Minimum direct gaps of crystals that contain tellurium

The table lists the minimum direct gaps of 8 crystals that contain tellurium, calculated with r2SCAN0 in VASP. Relaxation of the structures was done separately, with PBEsol. The mean atomic mass follows directly from each formula.

```
crystal	structure	minimum direct gap (eV)	mean atomic mass (u)
CdHg4Te5	R3m	1.0	155.28
HgPb2Te2S	P3m1	2.1	150.38
ZnCd2Hg2Te5	Imm2	1.6	132.94
Cd2HgTe2S	P3m1	1.6	118.78
TaCu3Te3Se	R3m	3.2	104.17
CaTe	P6_3/mmc	4.1	83.84
AlCuTeS	I2_12_12_1	2.6	62.55
Mg2TeS	P3m1	3.4	52.07
```

Of all entries, CaTe has the largest minimum direct gap (4.1 eV) and CdHg4Te5 the smallest (1.0 eV). Crystals with a higher mean atomic mass mostly have a smaller minimum direct gap. HgPb2Te2S and Cd2HgTe2S run against this: HgPb2Te2S has the higher mean atomic mass (150.38 u against 118.78 u), yet its minimum direct gap is larger (2.1 eV against 1.6 eV). The mean minimum direct gap is 1.6 eV among the 4 crystals that contain mercury and 3.3 eV among the rest.